Crystals that contain lithium compared by heat capacity at 300 K, Grüneisen parameter and shear modulus

For 8 crystals that contain lithium we give the heat capacity at 300 K, Grüneisen parameter and shear modulus. All values were computed with PBEsol using VASP.

```
crystal             isobaric heat capacity at 300 K (J/(K·mol of atoms))  Grüneisen parameter at 300 K  shear modulus (GPa)
Li2MgAg3 (P-3m1)                                                      24                         1.941                17.41
Li4Zn4PN3 (P-43m)                                                     21                         1.865                58.76
LiYTe2 (R-3m)                                                         25                         1.602                22.17
Na2LiPb (F-43m)                                                       26                         1.477                 8.97
LiNbS2 (P6_3/mmc)                                                     22                         1.351                62.97
Li3Cu (Cu3Au type)                                                    23                         1.177                12.36
SrLiP (P6_3/mmc)                                                      23                         1.144                39.27
Li2AlGaTe4 (I-4)                                                      23                         0.616                12.33
```

LiNbS2 has the highest shear modulus in the table (62.97 GPa) and Na2LiPb the lowest (8.97 GPa). On the whole, the shear modulus is lower where the heat capacity at 300 K is higher. LiYTe2 and Li2AlGaTe4 go against this: LiYTe2 has the higher heat capacity at 300 K (25 J/(K·mol of atoms) against 23 J/(K·mol of atoms)), yet its shear modulus is higher (22.17 GPa against 12.33 GPa).